Calculated maximum atomic spin moment, outward shift of the neighbours, defect formation energy and gap between filled and empty levels for point defects in crystals that contain magnesium

Using PBE in VASP, we calculated the maximum atomic spin moment, outward shift of the neighbours, defect formation energy and gap between filled and empty levels of 11 point defects in crystals that contain magnesium, which the table below summarizes.

```
crystal     crystal structure                                                                 defect  max. spin moment of an atom (μB)  mean outward shift of neighbours (Å)  defect formation energy (eV)  gap between filled and empty levels (eV)
LiMgVO4                  Cmcm                                    Mg-on-Li antisite, cell of 28 atoms                               0.7                                 -0.03                         0.504                                     0.075
Mg4Si3SnN8                 C2                             Mg vacancy (site 3 of 3), cell of 31 atoms                               0.3                                  0.09                         5.970                                     0.000
MgO                    I4/mmm  Mg vacancy, −1.2% biaxial strain in the (001) plane, cell of 31 atoms                               0.2                                  0.10                         8.209                                     0.000
Mg8SeS7                  P3m1                             Mg vacancy (site 7 of 8), cell of 47 atoms                               0.3                                  0.13                         6.021                                     0.000
MgZn3O4                 Pm-3m                                           Zn vacancy, cell of 31 atoms                               0.1                                  0.15                         3.605                                     0.000
Mg2ZnO3                  Immm                                           Zn vacancy, cell of 29 atoms                               0.2                                  0.12                         4.543                                     0.000
MgZnO2                   R-3m                                           Zn vacancy, cell of 31 atoms                               0.2                                  0.11                         4.581                                     0.000
MgMnF4                   Cmmm                                    Mg-on-Mn antisite, cell of 24 atoms                               4.6                                 -0.09                        -3.536                                     2.563
Mg3Zn2CdO6                 Cm                             Zn vacancy (site 1 of 2), cell of 35 atoms                               0.3                                  0.23                         5.519                                     0.052
MgZn4O5                   R3m                             Zn vacancy (site 1 of 4), cell of 29 atoms                               0.3                                  0.24                         5.310                                     0.000
Mg3MnTe4                P-4m2                            Te vacancy (next to 4 Mg), cell of 31 atoms                               4.2                                 -0.29                         3.591                                     1.172
```

The defect formation energy is highest for the Mg vacancy in MgO (8.209 eV) and lowest for the Mg-on-Mn antisite in MgMnF4 (-3.536 eV). The defect formation energy mostly decreases as the gap between filled and empty levels increases. The trend does not hold for the Zn vacancy in Mg3Zn2CdO6 and the Zn vacancy in MgZn3O4. Although the gap between filled and empty levels of the Zn vacancy in Mg3Zn2CdO6 is larger (0.052 eV compared with 0.000 eV), its defect formation energy is higher, at 5.519 eV against 3.605 eV. Each defect is neutral, and its energy refers to exchange of atoms with the pure elements.